Computed formation energy, mean nearest-neighbour distance and band gap for crystals of space group R3m that contain sulfur

For 13 crystals of space group R3m that contain sulfur, the formation energy, mean nearest-neighbour distance and band gap were calculated with r2SCAN using VASP 6.6.1. The results are tabulated below.

| crystal | formation energy (eV/atom) | mean nearest-neighbour distance (Å) | band gap (eV) |
|---|---|---|---|
| AlCuS2 | -0.865 | 2.2262 | 0.23 |
| Hg5Se2S3 | -0.205 | 2.6009 | 0.00 |
| ZnIn4P4S | -0.456 | 2.4836 | 0.99 |
| Mg2Zn3Se4S | -1.119 | 2.4404 | 2.27 |
| Al3AsS3 | -0.068 | 2.4436 | 0.00 |
| VWCS | -0.392 | 2.1940 | 0.00 |
| NbInCS | -0.287 | 2.3704 | 0.77 |
| Ga4CdAs4S | -0.518 | 2.4365 | 0.85 |
| CrCuS2 | -0.770 | 2.2813 | 0.43 |
| HgPbS2 | -0.349 | 2.6168 | 1.18 |
| HgS | -0.193 | 2.5693 | 0.00 |
| CuSiSbS | -0.213 | 2.2929 | 0.45 |
| CaAlSbS | -1.150 | 2.5135 | 1.70 |

The formation energy ranged from -1.150 eV/atom for CaAlSbS up to -0.068 eV/atom for Al3AsS3. Crystals with a larger band gap mostly had a lower formation energy. HgPbS2 and AlCuS2 were one exception. Although HgPbS2 had the larger band gap (1.18 eV, against 0.23 eV for AlCuS2), its formation energy of -0.349 eV/atom was higher than the -0.865 eV/atom of AlCuS2. The comparison of CuSiSbS with VWCS likewise gave an exception. With 0.45 eV, CuSiSbS had the larger band gap (0.00 eV for VWCS), but its formation energy (-0.213 eV/atom) was higher than that of VWCS (-0.392 eV/atom).